## Computed maximum atomic spin moment and formation energy for crystals of space group P321

Using VASP with PBE+U, we computed the maximum atomic spin moment and formation energy of 8 crystals of space group P321, and the table reports the results.

```
crystal	max. spin moment of an atom (μB)	formation energy (eV/atom)
KFeSe2O8	4.34	-1.423
RbFeSe2O8	4.34	-1.430
CsFeSe2O8	4.33	-1.441
La3Mn5SnO14	4.17	-2.511
NaMnPbF6	3.85	-2.787
NaMgCrF6	2.92	-3.321
V2Ge4Pb3O14	1.86	-1.997
LiVCuF6	1.75	-2.745
```

The maximum atomic spin moment and the formation energy broadly rise together: a larger maximum atomic spin moment usually goes with a higher formation energy. Compared with V2Ge4Pb3O14, NaMnPbF6 has a larger maximum atomic spin moment (3.85 μB versus 1.86 μB) but a formation energy that is lower (−2.787 eV/atom versus −1.997 eV/atom), contrary to the general tendency.

A further exception is found for NaMgCrF6 and LiVCuF6: NaMgCrF6 has the larger maximum atomic spin moment (2.92 μB against 1.75 μB), yet its formation energy of −3.321 eV/atom is lower than the value of −2.745 eV/atom for LiVCuF6. A mean formation energy of −1.431 eV/atom is found for the 3 crystals that contain selenium, compared with −2.672 eV/atom for the rest.